Results for crystals that contain sulfur: band gap and effective hole mass

The table lists the band gap and effective hole mass of 9 crystals that contain sulfur, calculated with GLLB-SC in GPAW 26.7.0. The crystal structures were relaxed beforehand with PBE+D3(BJ).

```json
[
  {"crystal": "W2Mo2TeSe6S", "structure": "P3m1", "band gap (eV)": 0.5, "hole mass (mₑ)": 1.2},
  {"crystal": "Pt2SnS6", "structure": "P-3m1", "band gap (eV)": 0.6, "hole mass (mₑ)": 1.1},
  {"crystal": "W3MoSe6S2", "structure": "P3m1", "band gap (eV)": 0.7, "hole mass (mₑ)": 1.1},
  {"crystal": "Mo4TeSeS6", "structure": "Pm", "band gap (eV)": 0.8, "hole mass (mₑ)": 0.9},
  {"crystal": "GaIn3Se3S", "structure": "P3m1", "band gap (eV)": 1.1, "hole mass (mₑ)": 0.2},
  {"crystal": "Mo2Se3S", "structure": "P2_1/m", "band gap (eV)": 1.1, "hole mass (mₑ)": 0.9},
  {"crystal": "WSeS", "structure": "P6_3mc", "band gap (eV)": 1.3, "hole mass (mₑ)": 0.7},
  {"crystal": "Ga4TeSe2S", "structure": "P2/m", "band gap (eV)": 1.4, "hole mass (mₑ)": 0.3},
  {"crystal": "Al8Se5S3", "structure": "Pm", "band gap (eV)": 2.2, "hole mass (mₑ)": 0.6}
]
```

Where the effective hole mass is larger, the band gap is usually smaller. Compare Al8Se5S3 with GaIn3Se3S: the effective hole mass is 0.6 mₑ against 0.2 mₑ, while the band gap is 2.2 eV against 1.1 eV, so Al8Se5S3 has the larger band gap despite the larger effective hole mass.